## Mean nearest-neighbour distance, density of states near the Fermi level and Fermi velocity of crystals of space group P-6m2

The table lists mean nearest-neighbour distance, density of states near the Fermi level and Fermi velocity for 9 crystals of space group P-6m2, calculated with PBE in CP2K 2026.2. The mean atomic mass is not a calculated result. It follows from the formula.

\begin{tabular}{lrrrr}
\hline
crystal & mean nearest-neighbour distance (Å) & DOS within 0.2 eV of the Fermi level (states/eV per atom) & mean atomic mass (u) & mean Fermi velocity (×10⁵ m/s) \\
\hline
Ag2AuSn & 2.940 & 0.299 & 132.9 & 11.64 \\
Ta2SeS & 2.537 & 0.659 & 118.2 & 5.21 \\
Pd2TeSe & 2.758 & 0.569 & 104.9 & 4.82 \\
Ti2SiPb & 2.650 & 0.551 & 82.8 & 2.79 \\
SrInP & 2.970 & 0.414 & 77.8 & 5.48 \\
Mn2SbAs & 2.656 & 0.572 & 76.6 & 4.12 \\
ZrVN2 & 2.157 & 0.513 & 42.5 & 2.99 \\
SrTiN2 & 2.302 & 0.204 & 40.9 & 2.26 \\
LiZnB2 & 1.923 & 0.154 & 23.5 & 10.44 \\
\hline
\end{tabular}

Of all entries, SrInP reaches the largest mean nearest-neighbour distance (2.970 Å), while LiZnB2 has the smallest (1.923 Å). Crystals with a higher mean atomic mass mostly have a larger mean nearest-neighbour distance as well. Ta2SeS and SrInP go against this: Ta2SeS has the higher mean atomic mass (118.2 u against 77.8 u), yet its mean nearest-neighbour distance is smaller, 2.537 Å against 2.970 Å.